### Density, reflectance at 589 nm and minimum direct gap of crystals of three elements

Let me start with what is in the table: 7 crystals of three elements and their density, reflectance at 589 nm and minimum direct gap, each value from a VASP calculation with r2SCAN.

```
crystal  structure  density (g/cm³)  reflectance at 589 nm (%)  minimum direct gap (eV)
Al7InN8      P-3m1              4.8                       15.8                    4.531
Mg3ZnS4      P-43m              2.5                       13.7                    3.588
GaCuSe2      I-42d              5.5                       34.8                    0.560
LiNbO3        P4mm              3.9                       14.1                    3.112
VAgO3          R-3              5.8                       38.0                    1.683
ZnSnP2       I-42d              4.5                       36.4                    1.268
TiSnCl6      Fm-3m              2.3                       20.5                    1.735
```

There's a trend here: go to a larger minimum direct gap and the reflectance at 589 nm tends to be lower. One exception is VAgO3 against GaCuSe2: VAgO3 has the larger minimum direct gap (1.683 eV against 0.560 eV), yet its reflectance at 589 nm is higher, 38.0 % against 34.8 %. Of all the crystals here, VAgO3 gives the highest reflectance at 589 nm, 38.0 %, and Mg3ZnS4 the lowest reflectance at 589 nm, 13.7 %.